Crystals of three elements compared by mean nearest-neighbour distance, density, maximum zone-centre phonon frequency without LO shift and minimum optical phonon frequency

The table lists the mean nearest-neighbour distance, density, maximum zone-centre phonon frequency without LO shift and minimum optical phonon frequency of 12 crystals of three elements, calculated with PBE in the unnamed plane-wave code.

| crystal | structure | mean nearest-neighbour distance (Å) | density (g/cm³) | max. phonon at Γ, no LO shift (cm⁻¹) | min. optical phonon at Γ (cm⁻¹) |
|---|---|---|---|---|---|
| CuAgSn | I4/mmm | 2.74 | 8.437 | 166.1 | 57.8 |
| Y3ScRh4 | Im-3m | 2.93 | 7.738 | 199.2 | 73.2 |
| Ti2CdPb | Pmmm | 2.98 | 8.673 | 215.1 | 66.3 |
| Ni3Cu3Sn2 | R-3m | 2.59 | 9.128 | 218.5 | 41.1 |
| CaPd2P2 | I4/mmm | 2.50 | 6.161 | 430.1 | 70.8 |
| MgZn2O3 | P-3m1 | 2.14 | 5.635 | 540.5 | 108.8 |
| Zr2GeO6 | P-3m1 | 2.12 | 6.102 | 577.6 | -50.1 |
| AlIn5N6 | Cm | 2.06 | 6.310 | 603.6 | 86.6 |
| KNbO3 | Amm2 | 2.07 | 4.444 | 605.8 | 41.7 |
| AlGa4N5 | I-4m2 | 1.95 | 5.412 | 741.1 | 126.8 |
| SiPbC2 | P3m1 | 1.99 | 7.503 | 777.0 | 137.1 |
| NbSi4C5 | P3m1 | 1.92 | 3.902 | 846.2 | 48.2 |

Ni3Cu3Sn2 has the highest density in the table (9.128 g/cm³), and NbSi4C5 has the lowest (3.902 g/cm³). As a rule, a higher density goes with a larger mean nearest-neighbour distance in this table. SiPbC2 runs against this: its density is higher than that of MgZn2O3 (7.503 g/cm³ against 5.635 g/cm³), but its mean nearest-neighbour distance is smaller (1.99 Å against 2.14 Å). The 3 crystals that contain oxygen have a mean density of 5.394 g/cm³, the others one of 7.029 g/cm³. PBE usually gives volumes slightly larger than measured, and so densities slightly too low. Negative entries in the phonon table stand for imaginary frequencies and indicate that the structure is unstable in this form.